The table lists density of states near the Fermi level and substitution energy for 20 titanium-doped crystals. All values were calculated at the r2SCAN level with the unnamed code.

| crystal | crystal structure | defect | DOS within 0.4 eV of the Fermi level (states/eV per atom) | substitution energy (eV) |
|---|---|---|---|---|
| Ta3Ru5B2 | P4/mbm | Ti-doped, cell of 40 atoms | 0.2 | -0.96 |
| HfB2 | P6/mmm | Ti-doped, cell of 24 atoms | 0.1 | 0.08 |
| MoP2 | Cmc2_1 | Ti-doped, cell of 36 atoms | 0.2 | -0.60 |
| Nb3Au2 | I4/mmm | Ti-doped, cell of 25 atoms | 0.7 | 0.17 |
| Ta3Nb2C5 | R-3m | Ti-doped, cell of 40 atoms | 0.3 | -0.98 |
| HfMoCN | P3m1 | Ti-doped, cell of 36 atoms | 0.4 | -0.26 |
| ZrNi2Si2 | I4/mmm | Ti-doped, cell of 25 atoms | 0.6 | 1.11 |
| ZrMo2 | I4_1/amd | Ti-doped, −0.8% biaxial strain in the (001) plane, cell of 24 atoms | 0.6 | 0.42 |
| NbIr | P4/mmm | Ti-doped, cell of 32 atoms | 0.8 | -0.50 |
| TaC | rock salt | Ti-doped, cell of 54 atoms | 0.3 | -1.14 |
| Pd | fcc | Ti-doped, cell of 27 atoms | 1.4 | -3.55 |
| Hf2Ge | I4/mcm | Ti-doped, cell of 24 atoms | 0.4 | 0.30 |
| NbSi2 | P6_422 | Ti-doped, cell of 27 atoms | 0.3 | -0.04 |
| Sc2C | CdI2 type | Ti-doped, cell of 27 atoms | 0.8 | 0.09 |
| NbPt2Si3 | Pmc2_1 | Ti-doped, cell of 24 atoms | 0.3 | 0.17 |
| Hf5N4 | R-3m | Ti-doped, cell of 36 atoms | 0.4 | -0.05 |
| TaNbC2 | Cm | Ti-doped, cell of 24 atoms | 0.3 | -0.94 |
| ZrTa2C3 | P-3m1 | Ti-doped, cell of 24 atoms | 0.3 | 0.22 |
| CrIr3 | Cu3Au type | Ti-doped, cell of 32 atoms | 0.7 | -1.81 |
| Hf4Co7Ge6 | Im-3m | Ti-doped, cell of 34 atoms | 0.5 | 0.38 |

The highest substitution energy in the table belongs to Ti-doped ZrNi2Si2, at 1.11 eV. The lowest belongs to Ti-doped Pd, at -3.55 eV. Knowing the substitution energy tells little about the density of states near the Fermi level here. The 3 crystals that contain zirconium have a mean substitution energy of 0.58 eV. The others average -0.57 eV.

We treat the defects as neutral. Defect energies refer to exchange of atoms with the pure elements.